Log entry: effective hole mass and formation energy of crystals of space group P4/mmm

The table below lists effective hole mass and formation energy for 6 crystals of space group P4/mmm, all calculated with AM05 in SIESTA 5.4.2. Keep in mind that these calculations say nothing about whether every crystal here can actually be made. Some exist only on paper.

\begin{tabular}{lrr}
\hline
crystal & hole mass (mₑ) & formation energy (eV/atom) \\
\hline
YAlN2 & 0.201 & -1.24 \\
BaSrH4 & 0.322 & -0.58 \\
ZrTiPb2O6 & 0.444 & -2.41 \\
RbMg4As2P & 0.719 & -0.63 \\
BaSr2Hf3O9 & 1.272 & -3.54 \\
SrLi2TaNbO7 & 1.681 & -2.80 \\
\hline
\end{tabular}

There is a general tendency for a higher formation energy to come with a smaller effective hole mass. Compare BaSrH4 with YAlN2: formation energy is -0.58 eV/atom and -1.24 eV/atom, effective hole mass is 0.322 mₑ and 0.201 mₑ. So BaSrH4 has the higher formation energy but the larger effective hole mass.

Of all crystals in the table, BaSrH4 has the highest formation energy (-0.58 eV/atom) and BaSr2Hf3O9 the lowest formation energy (-3.54 eV/atom). Splitting the table: the 3 crystals that contain oxygen average -2.92 eV/atom in formation energy, the rest -0.82 eV/atom.